**Table of minimum optical phonon frequency and formation energy for crystals of space group P-6m2**

Below are the minimum optical phonon frequency and formation energy of 8 crystals of space group P-6m2, all calculated with WC using SIESTA.

| crystal | min. optical phonon at Γ (cm⁻¹) | formation energy (eV/atom) |
|---|---|---|
| Al3Hg | 60 | −0.03 |
| Al3Cd | 52 | 0.05 |
| SnPF | −91 | −0.63 |
| AlGaIn2O6 | 89 | −2.09 |
| Al3Ag | 89 | −0.03 |
| NiRu3 | 127 | 0.07 |
| CaLiSn | 66 | −0.64 |
| SnBiF | −77 | −0.82 |

The formation energy is highest for NiRu3 (0.07 eV/atom) and lowest for AlGaIn2O6 (−2.09 eV/atom). Knowing the minimum optical phonon frequency of a crystal in this set says little about its formation energy. In the phonon table, I list imaginary frequencies as negative numbers. A negative entry therefore means that the structure is not stable in this form.